# Density, formation energy and mean nearest-neighbour distance in crystals of space group P3m1

Calculations with rev-vdW-DF2 in VASP give the density, formation energy and mean nearest-neighbour distance shown here. The set holds 17 crystals of space group P3m1. Unlike the other values, the mean atomic mass is not computed. It is read off the formula.

```
crystal     density (g/cm³)  formation energy (eV/atom)  mean atomic mass (u)  mean nearest-neighbour distance (Å)
PtSnPbC               10.43                      0.6058                   133                                2.374
Pt4Te5SeS2             9.32                     −0.0503                   130                                2.644
HfPbCO                 9.25                     −0.6707                   103                                2.161
TaWTeSe3               8.99                     −0.5092                   122                                2.610
Pt5Se3S7               8.44                     −0.4386                    96                                2.443
TaNbTe3S               7.64                     −0.5625                   115                                2.697
Mo4Te7S                7.46                     −0.3247                   109                                2.682
W2Sn2Te3S5             6.99                     −0.3194                    96                                2.712
ZnCd2SnO5              6.92                     −1.1690                    54                                2.131
Zr2WSnSe8              6.41                     −0.7852                    93                                2.669
FeSnN2                 6.40                      0.2328                    51                                1.918
Sb2TeSe                6.23                     −0.1627                   113                                2.956
MoSn2Se3S3             5.45                     −0.4017                    74                                2.596
In4B2P3N3              5.33                      0.1742                    51                                2.083
Ba3SnI8                4.45                     −1.7459                   129                                3.386
NbSi7Ge4C4             4.37                      0.1558                    39                                2.127
Al2B4P3N3              2.66                     −0.0226                    19                                1.836
```

As a rule, a higher density goes with a higher mean atomic mass. Some crystals may not follow it. Pt5Se3S7 goes against this. Its density is higher than that of Ba3SnI8, 8.44 g/cm³ against 4.45 g/cm³. Yet its mean atomic mass is lower: 96 u against 129 u.

The volume per atom of Ba3SnI8 is 48.11 Å³. For Pt5Se3S7 it is 18.85 Å³. This difference is the reason Ba3SnI8 is less dense, even with its heavier atoms. Density is mean atomic mass divided by volume per atom. Density spans from 2.66 g/cm³ for Al2B4P3N3 to 10.43 g/cm³ for PtSnPbC. So PtSnPbC has the highest density and Al2B4P3N3 the lowest density. The 3 crystals that contain platinum have a mean density of 9.40 g/cm³. The others average 6.33 g/cm³.